Crystals that contain tantalum compared by Fermi velocity and density of states near the Fermi level

Given: the Fermi velocity and density of states near the Fermi level of 10 crystals that contain tantalum, as calculated with vdW-DF-C09 in SIESTA. All crystal structures had first been relaxed with PBEsol. The mean atomic mass follows directly from the formula and is not a calculated value.

| crystal | mean Fermi velocity (×10⁵ m/s) | mean atomic mass (u) | DOS within 0.2 eV of the Fermi level (states/eV per atom) |
|---|---|---|---|
| TaCo (WC type) | 2.787 | 120 | 1.44 |
| TaNb (P2_1/m) | 4.361 | 137 | 1.33 |
| TaVSiC (R3m) | 3.546 | 68 | 0.89 |
| Ta2MnFe (P4/mmm) | 3.697 | 118 | 0.66 |
| TaMnB2 (Amm2) | 3.076 | 64 | 0.55 |
| TaW3 (Cmmm) | 7.613 | 183 | 0.37 |
| TaWC2 (R-3m) | 7.517 | 97 | 0.37 |
| TaC (rock salt) | 9.669 | 96 | 0.31 |
| HfTaC2 (P4/mmm) | 8.031 | 96 | 0.26 |
| TaN (NiAs type) | 4.918 | 97 | 0.26 |

As a tendency, the Fermi velocity is lower where the density of states near the Fermi level is higher. Compare TaNb and TaMnB2: TaNb has the higher density of states near the Fermi level (1.33 states/eV per atom, 0.55 states/eV per atom), but the higher Fermi velocity (4.361 ×10⁵ m/s, 3.076 ×10⁵ m/s).

The tendency fails for TaW3 and TaN too. With 0.37 states/eV per atom against 0.26 states/eV per atom, the density of states near the Fermi level of TaW3 is higher, yet its Fermi velocity, 7.613 ×10⁵ m/s, is higher than the 4.918 ×10⁵ m/s found for TaN. The 4 crystals that contain carbon have a mean Fermi velocity of 7.191 ×10⁵ m/s, the others one of 4.409 ×10⁵ m/s. The highest Fermi velocity belongs to TaC, at 9.669 ×10⁵ m/s, and the lowest Fermi velocity to TaCo, at 2.787 ×10⁵ m/s.